### Calculated density, formation energy and mean nearest-neighbour distance for crystals that contain silicon

I ran SevenNet-l3i5 calculations in SevenNet for 14 crystals that contain silicon, and the table gives their density, formation energy and mean nearest-neighbour distance. The mean atomic mass in the table is not a result of the calculations. It follows from the formula of each crystal.

| crystal | structure | mean atomic mass (u) | density (g/cm³) | formation energy (eV/atom) | mean nearest-neighbour distance (Å) |
|---|---|---|---|---|---|
| InPt5Si | P4/mmm | 159.76 | 16.243 | -0.5492 | 2.57 |
| Mg2HfSiAs4 | I-4 | 69.36 | 4.392 | -0.3915 | 2.48 |
| ZrSi3O8 | P2/m | 25.29 | 4.544 | -2.6412 | 1.83 |
| SiGe3O8 | P3m1 | 31.16 | 2.566 | -1.8119 | 1.68 |
| Si3Ge2SnN8 | C2 | 32.88 | 4.821 | -0.4197 | 1.78 |
| HfPdSi | Pnma | 104.33 | 10.624 | -0.9563 | 2.58 |
| Ni8Si7Ge | Pm | 46.17 | 6.211 | -0.4904 | 2.29 |
| Si3GeO8 | P2/m | 23.74 | 4.692 | -2.3429 | 1.80 |
| NbSi2C3 | Imm2 | 30.85 | 4.429 | -0.0540 | 1.93 |
| PtIrSiGe | Pm | 122.00 | 12.856 | -0.5577 | 2.46 |
| Hf3Si2Ge2SnO16 | C2 | 46.32 | 7.478 | -2.5763 | 1.80 |
| CoNi2Si6 | Immm | 38.31 | 4.869 | -0.4153 | 2.32 |
| Nb2NiPtSi2 | P2_1/m | 82.63 | 9.424 | -0.7860 | 2.44 |
| HfSi3Ge2Sn2O16 | Pmm2 | 37.56 | 6.130 | -2.1043 | 1.85 |

Crystals with a larger mean nearest-neighbour distance mostly have a higher mean atomic mass as well. The tendency does not hold for NbSi2C3 and Hf3Si2Ge2SnO16. With 1.93 Å against 1.80 Å, NbSi2C3 has the larger mean nearest-neighbour distance, but its mean atomic mass, 30.85 u, is lower than that of Hf3Si2Ge2SnO16, 46.32 u. ZrSi3O8 and Si3Ge2SnN8 likewise do not follow the tendency. With 1.83 Å against 1.78 Å, ZrSi3O8 has the larger mean nearest-neighbour distance, while its mean atomic mass, 25.29 u, is lower than the 32.88 u of Si3Ge2SnN8. The mean nearest-neighbour distance is largest for HfPdSi (2.58 Å) and smallest for SiGe3O8 (1.68 Å). Although InPt5Si and HfPdSi match closely in mean nearest-neighbour distance (2.57 Å against 2.58 Å), their mean atomic mass is clearly different (159.76 u against 104.33 u).

The calculations here do not establish that each crystal can be made. A few of them exist only on paper.